The transverse speed of sound, entropy at 298 K and Fermi velocity of crystals that contain vanadium

Calculations with r2SCAN in VASP 6.6.1 have given us the transverse speed of sound, entropy at 298 K and Fermi velocity of 10 crystals that contain vanadium, which are set out in the table below.

| crystal | structure | transverse speed of sound (km/s) | entropy at 298 K (J/(K·mol of atoms)) | mean Fermi velocity (×10⁵ m/s) |
|---|---|---|---|---|
| V2Ga | I4/mmm | 3.6 | 26.9 | 2.89 |
| VGa | P4/mmm | 3.2 | 28.6 | 4.15 |
| VAl | Cmmm | 4.1 | 22.2 | 3.98 |
| V2Sn | I4/mmm | 3.2 | 28.4 | 3.36 |
| V3Mo | Fm-3m | 2.1 | 28.4 | 4.26 |
| VMo | Cmmm | 2.9 | 26.5 | 5.20 |
| V2Al | I4/mmm | 4.4 | 23.8 | 2.99 |
| VMo | CsCl type | 2.8 | 26.6 | 6.59 |
| VSe | WC type | 3.8 | 26.9 | 3.03 |
| V2In | I4/mmm | 3.5 | 29.5 | 3.80 |

The transverse speed of sound ranges from 2.1 km/s for V3Mo up to 4.4 km/s for V2Al. There is a general tendency for the Fermi velocity to be lower where the transverse speed of sound is higher, even if not every crystal follows it. This tendency does not hold everywhere. VAl has a higher transverse speed of sound than V2Ga (4.1 km/s against 3.6 km/s), yet its Fermi velocity of 3.98 ×10⁵ m/s is higher than the 2.89 ×10⁵ m/s of V2Ga.